### Computed substitution energy, distance to the site's neighbours and change in volume per atom of point defects in crystals that contain oxygen

The table summarizes the substitution energy, distance to the site's neighbours and change in volume per atom computed for 11 point defects in crystals that contain oxygen, using the PBEsol method as implemented in VASP 6.6.1.

```json
[
  {"crystal": "ZnCdO2", "crystal structure": "P3m1", "defect": "P-doped, cell of 32 atoms", "substitution energy (eV)": 4.13, "mean distance to neighbours (Å)": 2.27, "change in volume (%)": 3.253},
  {"crystal": "TaPO5", "crystal structure": "C2/c", "defect": "Sn-doped, cell of 28 atoms", "substitution energy (eV)": 6.02, "mean distance to neighbours (Å)": 1.93, "change in volume (%)": 3.781},
  {"crystal": "Al2O3", "crystal structure": "C2/m", "defect": "Si-doped, cell of 30 atoms", "substitution energy (eV)": 4.33, "mean distance to neighbours (Å)": 1.85, "change in volume (%)": 1.029},
  {"crystal": "ZrHf2SnO8", "crystal structure": "Pmmm", "defect": "Y-doped, cell of 24 atoms", "substitution energy (eV)": 2.96, "mean distance to neighbours (Å)": 2.21, "change in volume (%)": 2.858},
  {"crystal": "SrO", "crystal structure": "rock salt", "defect": "Lu-doped, cell of 32 atoms", "substitution energy (eV)": 0.02, "mean distance to neighbours (Å)": 2.32, "change in volume (%)": -2.177},
  {"crystal": "Ba2ZrTiO6", "crystal structure": "P4mm", "defect": "Ta-doped, cell of 40 atoms", "substitution energy (eV)": 0.87, "mean distance to neighbours (Å)": 1.99, "change in volume (%)": 0.401},
  {"crystal": "SrTiO3", "crystal structure": "cubic perovskite", "defect": "V-doped, cell of 40 atoms", "substitution energy (eV)": 2.20, "mean distance to neighbours (Å)": 1.91, "change in volume (%)": -0.736},
  {"crystal": "KNbO3", "crystal structure": "R3m", "defect": "Na-doped, cell of 35 atoms", "substitution energy (eV)": 0.29, "mean distance to neighbours (Å)": 2.82, "change in volume (%)": -0.563},
  {"crystal": "MgHfTiO5", "crystal structure": "C2/m", "defect": "Zr-doped, cell of 48 atoms", "substitution energy (eV)": 0.44, "mean distance to neighbours (Å)": 2.08, "change in volume (%)": 0.202},
  {"crystal": "Ba2AlSbO6", "crystal structure": "Fm-3m", "defect": "Zn-doped, cell of 40 atoms", "substitution energy (eV)": 5.33, "mean distance to neighbours (Å)": 2.06, "change in volume (%)": 2.216},
  {"crystal": "Al2GaInO6", "crystal structure": "R3", "defect": "Cd-doped, cell of 40 atoms", "substitution energy (eV)": 4.08, "mean distance to neighbours (Å)": 2.23, "change in volume (%)": 1.592}
]
```

The highest substitution energy is found for Sn-doped TaPO5 (6.02 eV), the lowest for Lu-doped SrO (0.02 eV). A broad positive correlation between change in volume per atom and substitution energy is observed, with a larger change in volume per atom mostly going together with a higher substitution energy. One counterexample is found in Y-doped ZrHf2SnO8, whose change in volume per atom is larger than that of Si-doped Al2O3 (2.858 % against 1.029 %) while its substitution energy is lower (2.96 eV against 4.33 eV). P-doped ZnCdO2 and Zn-doped Ba2AlSbO6 do not follow the tendency either. With 3.253 % against 2.216 %, the change in volume per atom of P-doped ZnCdO2 is larger, but its substitution energy is lower (4.13 eV against 5.33 eV).